# Calculated density of states near the Fermi level, mean nearest-neighbour distance, Fermi velocity and maximum zone-centre phonon frequency without LO shift of crystals that contain copper

Using SIESTA with PW91, the density of states near the Fermi level, mean nearest-neighbour distance, Fermi velocity and maximum zone-centre phonon frequency without LO shift were calculated for 8 crystals that contain copper, and the table below gives the values.

| crystal | DOS within 0.2 eV of the Fermi level (states/eV per atom) | mean nearest-neighbour distance (Å) | mean Fermi velocity (×10⁵ m/s) | max. phonon at Γ, no LO shift (cm⁻¹) |
|---|---|---|---|---|
| AlCu (R-3m) | 0.3 | 2.607 | 9.8 | 324 |
| Al2CuAg (Imm2) | 0.3 | 2.667 | 9.2 | 325 |
| ScCu2 (I4/mmm) | 0.4 | 2.671 | 5.1 | 255 |
| TiAl2Cu (P4/mmm) | 0.5 | 2.736 | 4.5 | 372 |
| Ta2Cu (P4/mmm) | 0.6 | 2.599 | 4.5 | 238 |
| CuIr (P4/mmm) | 1.6 | 2.669 | 3.4 | 247 |
| CoCu (WC type) | 1.0 | 2.487 | 3.3 | 248 |
| ZrCu (CsCl type) | 1.4 | 2.820 | 2.9 | 164 |

Taken on their own, the 3 crystals that contain aluminium give a mean density of states near the Fermi level of 0.4 states/eV per atom, against 1.0 states/eV per atom for the rest. Where the density of states near the Fermi level is higher, the Fermi velocity is mostly lower. An exception to the tendency is found in CuIr and CoCu, where the density of states near the Fermi level is higher for CuIr (1.6 states/eV per atom versus 1.0 states/eV per atom) while the Fermi velocity of CuIr is higher (3.4 ×10⁵ m/s versus 3.3 ×10⁵ m/s).